Crystals of two elements, calculated effective hole mass and band gap

Listed below are 10 crystals of two elements together with their effective hole mass and band gap. All values were calculated with r2SCAN using GPAW 26.7.0. Prior to these calculations, the structures were relaxed with r2SCAN+D3(BJ).

```
crystal	hole mass (mₑ)	band gap (eV)
BaO (P4/nmm)	1.68	3.92
SO2 (Aea2)	1.81	2.85
BrF3 (Cmc2_1)	1.80	2.70
PtO2 (CdI2 type)	2.35	1.61
PbO (P4/nmm)	2.75	1.54
GaSe (R3m)	0.32	1.47
HfS2 (CdI2 type)	0.78	1.35
GaTe (C2/m)	0.37	1.31
InTe (C2/m)	0.34	1.08
HfSe2 (CdI2 type)	0.32	0.81
```

Averaged over the 4 crystals that contain oxygen, the effective hole mass is 2.15 mₑ. For the remaining crystals, the average is 0.66 mₑ. A tendency can be seen for the band gap to be larger in crystals whose effective hole mass is larger. PbO and BaO go against this. Although the effective hole mass of PbO (2.75 mₑ) is larger than that of BaO (1.68 mₑ), a smaller band gap is obtained for PbO: 1.54 eV against 3.92 eV. Another exception is given by GaTe and GaSe. The larger effective hole mass is found for GaTe (0.37 mₑ against 0.32 mₑ), but its band gap of 1.31 eV is smaller than the 1.47 eV of GaSe.